# Calculated formation energy, effective electron mass and effective hole mass of crystals that contain arsenic

The table below lists formation energy, effective electron mass and effective hole mass for 16 crystals that contain arsenic. All values were calculated with r2SCAN in GPAW.

```
crystal               formation energy (eV/atom)  electron mass (mₑ)  hole mass (mₑ)
Lu2VAsS8 (I-4m2)                         -1.1610               0.814             1.2
Au3AsSe3 (R3c)                           -0.0763               0.280             1.1
Y3AgAs2Te2 (P-4m2)                       -1.1176               1.061             0.9
Al3As2P (P3m1)                           -0.6678               0.322             0.3
Al4SbAsP2 (P-42m)                        -0.5510               0.241             0.3
Al4In2As5P (Pm)                          -0.5520               0.318             0.2
Al2Ga3InAs6 (P3m1)                       -0.4885               0.093             0.2
LiIn3As2Se2 (P-4m2)                      -0.7154               0.082             0.2
SrAl2As2 (P6_3/mmc)                      -0.8260               0.317             0.2
Al3Ga3Sb4As2 (Cm)                        -0.3310               0.152             0.2
Al2InSbAs2 (I-4m2)                       -0.4142               0.113             0.2
AlGa4InAs6 (P3m1)                        -0.4468               0.055             0.2
AlGa4As5 (Cm)                            -0.4922               0.070             0.2
GaAs (wurtzite)                          -0.4469               0.055             0.1
Ga3In2As5 (Cm)                           -0.4176               0.031             0.1
AlGaIn2Sb2As2 (Pmm2)                     -0.3209               0.035             0.1
```

As a general tendency, the effective hole mass is larger in crystals whose effective electron mass is larger. An exception appears for Al4In2As5P and Al4SbAsP2, where Al4In2As5P has the larger effective electron mass (0.318 mₑ against 0.241 mₑ) but a smaller effective hole mass (0.2 mₑ against 0.3 mₑ).

In this set, the effective electron mass spans 0.031 mₑ (Ga3In2As5) to 1.061 mₑ (Y3AgAs2Te2). The 7 crystals that contain gallium have a mean effective electron mass of 0.070 mₑ, compared with 0.394 mₑ for the rest.

These results do not tell us if every crystal listed can be made. Some exist only on paper.